For 17 point defects in crystals that contain aluminium, the distance to the site's neighbours and change in volume per atom given here were calculated with CHGNet 0.3.0, using the chgnet package.

```
crystal      crystal structure                                                              defect  mean distance to neighbours (Å)  change in volume (%)
Li3Al2GaO6                C2/m                                          Cd-doped, cell of 36 atoms                            2.209                   4.8
TiAlCo2                 P4/mmm                                                              25% Fe                            2.576                  -1.7
Al5Sb2As2P                  Cm                                          Ge-doped, cell of 30 atoms                            2.503                  -1.3
Al3Ni5                    Cmmm                        5% Cu, −2% biaxial strain in the (001) plane                            2.591                   0.2
Al6NiRu                  P-6m2                                          Mn-doped, cell of 32 atoms                            2.597                  -0.8
AlGa3SbP3                 P3m1                                          Mg-doped, cell of 32 atoms                            2.583                   1.1
AlGa2Sb2P                 P3m1                                          Se-doped, cell of 24 atoms                            2.624                  -1.3
AlGa2InSb3P                 Pm                                          Zn-doped, cell of 32 atoms                            2.566                  -0.1
TiNbAl6                   Cmmm                                                            16.7% Sn                            2.909                   6.7
AlIn6As7                    Cm                                          Ti-doped, cell of 28 atoms                            2.448                  -1.3
Nb3Al                    Pm-3n                                                            16.7% Zr                            3.065                   3.2
Mn2AlB2                   Cmmm                                                              10% Pb                            2.492                   2.3
Al4Ni3                    C2/m                                                            8.33% Pd                            2.708                   1.7
Al2GaAs3                  Imm2                                          Be-doped, cell of 30 atoms                            2.266                  -2.1
YAl2InN4                  P3m1  Ge-doped, +3% biaxial strain in the (0001) plane, cell of 32 atoms                            1.995                   0.1
HfAl3                   I4/mmm                                                              25% Ta                            2.856                  -1.6
Al3As2P                   P3m1                                          Ge-doped, cell of 24 atoms                            2.492                   1.8
```

The change in volume per atom does not appear to follow the distance to the site's neighbours in any systematic way for the crystals listed here. With almost equal distance to the site's neighbours, namely 2.503 Å for Ge-doped Al5Sb2As2P and 2.492 Å for Mn2AlB2 with 10% Pb, the two crystals nevertheless show a clear difference in change in volume per atom: -1.3 % and 2.3 %. Of all entries, the change in volume per atom is largest for TiNbAl6 with 16.7% Sn and smallest for Be-doped Al2GaAs3, the values being 6.7 % and -2.1 % respectively.